We computed the maximum atomic spin moment and mean nearest-neighbour distance of 13 crystals of space group R-3m at the PBE level in VASP, and the table gathers the values.

```
crystal     max. spin moment of an atom (μB)  mean nearest-neighbour distance (Å)
CrAgO2                                  2.82                                2.035
VAuO2                                   1.00                                2.160
Ta3CrN4                                 2.29                                2.167
Fe2SO                                   3.09                                2.236
Ni4PdPt                                 0.49                                2.389
Co3Ni3Cu2                               1.85                                2.434
FeNi3                                   2.56                                2.502
Zr2FeCo3                                1.95                                2.555
MnS                                     4.14                                2.565
Al4Co                                   0.62                                2.595
Mn2CdFe4Pb                              2.73                                2.626
Lu2Al3Fe                                2.04                                2.805
EuPbS2                                  6.58                                2.957
```

The maximum atomic spin moment and the mean nearest-neighbour distance do not appear to be related in any systematic way here.